Calculated Poisson's ratio and bulk modulus of crystals of space group Cmmm

This table shows the Poisson's ratio and bulk modulus of 11 crystals of space group Cmmm. None of the values is measured: all were calculated in UPET with PET-OMat-S.

| crystal | Poisson's ratio | bulk modulus (GPa) |
|---|---|---|
| Ti3MoN4 | 0.3054 | 287.14 |
| Ir2RuWO8 | 0.3307 | 252.33 |
| MnSiO4 | 0.2786 | 237.10 |
| CoRu | 0.2098 | 188.80 |
| Fe6Co5Ni | 0.3461 | 171.18 |
| Ti6Co2NiW3 | 0.3511 | 171.08 |
| ZrTiNi8As4 | 0.3416 | 169.97 |
| CaZn3Pd2 | 0.3063 | 84.38 |
| MoSnS4 | 0.3290 | 75.64 |
| CaSnS2 | 0.2645 | 54.65 |
| LiY2MgNi | 0.3057 | 37.48 |

Of all the crystals listed, Ti6Co2NiW3 has the highest Poisson's ratio, at 0.3511. The lowest Poisson's ratio belongs to CoRu, at 0.2098. No clear connection between the bulk modulus and the Poisson's ratio can be seen among the crystals listed. The 4 crystals that contain nickel have a mean Poisson's ratio of 0.3361, while the others average 0.2892.